**Results on defect formation energy and density of states near the Fermi level for selenium vacancies**

Listed here are 16 selenium vacancies with their defect formation energy and density of states near the Fermi level, each obtained from a PBE+D3(BJ) calculation in GPAW.

\begin{tabular}{lrrrr}
\hline
crystal & crystal structure & defect & defect formation energy (eV) & DOS within 0.4 eV of the Fermi level (states/eV per atom) \\
\hline
TiSnSe4 & P-3m1 & Se vacancy (next to 3 Ti), cell of 23 atoms & 2.57 & 0.388 \\
TaMoSe3S & P3m1 & Se vacancy (site 1 of 3), cell of 23 atoms & 3.32 & 0.462 \\
TiPtSe4 & P-3m1 & Se vacancy (next to 3 Ti), cell of 23 atoms & 2.94 & 0.450 \\
TaMo3Se8 & P-6m2 & Se vacancy (site 3 of 4), cell of 35 atoms & 3.22 & 0.258 \\
ZrTeSe & P-6m2 & Se vacancy, cell of 23 atoms & 2.05 & 0.484 \\
TaWSeS3 & P3m1 & Se vacancy, cell of 23 atoms & 3.26 & 0.408 \\
Ti3TaSe8 & P-3m1 & Se vacancy (site 2 of 4), cell of 35 atoms & 2.43 & 0.463 \\
TaW3Se8 & P-6m2 & Se vacancy (site 2 of 4), cell of 35 atoms & 3.39 & 0.221 \\
TiPt2Se6 & P-3m1 & Se vacancy (site 1 of 3), cell of 35 atoms & 2.01 & 0.343 \\
NbTeSe & P3m1 & Se vacancy (site 3 of 4), cell of 35 atoms & 2.77 & 0.671 \\
TaMoSe4 & P-6m2 & Se vacancy (next to 3 Mo), −0.75\% biaxial strain in the (0001) plane, cell of 23 atoms & 3.36 & 0.471 \\
TiPtSe3S & P3m1 & Se vacancy (site 3 of 3), cell of 23 atoms & 1.82 & 0.386 \\
TaWMo2Se8 & Pmm2 & Se vacancy (next to 2 Mo and 1 Ta), cell of 23 atoms & 2.92 & 0.236 \\
HfTeSe & P3m1 & Se vacancy (site 3 of 3), cell of 35 atoms & 4.13 & 0.345 \\
Hf2TeSe2S & P3m1 & Se vacancy (site 2 of 2), cell of 23 atoms & 3.93 & 0.343 \\
TiPt3Se7S & Pm & Se vacancy (site 6 of 7), cell of 23 atoms & 1.94 & 0.321 \\
\hline
\end{tabular}

As far as this table goes, knowing the density of states near the Fermi level says little about the defect formation energy. Ranked by defect formation energy, the Se vacancy in HfTeSe stands at the top with 4.13 eV and the Se vacancy in TiPtSe3S at the bottom with 1.82 eV.

Each defect is neutral, and its energy is for atoms exchanged with the pure elements.